**Values of elastic constant C12 and Poisson's ratio in crystals that contain lithium**

Calculations with PBE in GPAW supplied the elastic constant C12 and Poisson's ratio of the 8 crystals that contain lithium shown in the table.

```
crystal     structure  C12 (GPa)  Poisson's ratio
Li2LaSn       Heusler      22.63            0.228
Li3PSe4         I-42m      20.74            0.338
CsLiCl2        P4/nmm      25.19            0.321
LiTaRu2       Heusler     142.54            0.340
LiMg2Zn       Heusler      30.35            0.196
Li3Zn           Fm-3m      22.82            0.336
LiPd        CsCl type      62.76            0.326
LiZnAs   half-Heusler      31.53            0.206
```

LiTaRu2 shows the highest elastic constant C12 in the table (142.54 GPa), while Li3PSe4 shows the lowest elastic constant C12 (20.74 GPa). In these crystals, the elastic constant C12 and the Poisson's ratio do not appear to be related in any clear way. A close match in elastic constant C12 between Li2LaSn (22.63 GPa) and Li3Zn (22.82 GPa) does not extend to the Poisson's ratio, which is 0.228 and 0.336 respectively.